The table lists density, band gap and mean nearest-neighbour distance for 14 crystals that contain oxygen, calculated with LDA in VASP 6.6.1. The mean atomic mass is not a result of the calculations, but follows directly from the chemical formula.

```
crystal	structure	density (g/cm³)	band gap (eV)	mean atomic mass (u)	mean nearest-neighbour distance (Å)
CO2	P4_12_12	3.3	6.437	14.7	1.37
Mn2P2O7	C2/m	3.9	1.058	25.8	1.63
LiLaP2O7	I-4m2	4.7	0.000	29.1	1.78
NbSiO4	I-4m2	4.8	0.000	30.8	1.81
Re3MoO12	Cmmm	6.6	0.000	52.9	1.87
ReO3	P6_322	8.6	0.000	58.6	1.89
RuO2	rutile	7.3	0.000	44.4	1.92
SnO2	P6_422	3.8	1.992	50.2	1.92
ScTaO4	P2/c	7.1	4.068	48.3	1.94
ZnO	P6_3/mmc	6.2	1.030	40.7	1.95
MnAlBi2O6	P4/mmm	9.4	0.000	59.6	2.03
Sr2LuNbO6	Amm2	6.5	1.654	53.9	2.07
MgZn3O4	Pm-3m	6.3	1.345	35.6	2.11
Ba2CuHgO4	P4/mmm	7.3	0.000	75.3	2.12
```

Among these crystals, MnAlBi2O6 has the highest density, 9.4 g/cm³, and CO2 has the lowest, 3.3 g/cm³. On the whole, density and mean atomic mass rise together in this table: where the density is higher, the mean atomic mass is mostly higher too. The tendency does not hold for MgZn3O4 and SnO2. Although the density of MgZn3O4 is higher (6.3 g/cm³ compared with 3.8 g/cm³), its mean atomic mass of 35.6 u is lower than the 50.2 u of SnO2. It may seem surprising that SnO2 is less dense than MgZn3O4 while having heavier atoms. The explanation is the volume per atom: 22.194 Å³ for SnO2 against 9.328 Å³ for MgZn3O4, which more than makes up for the extra mass.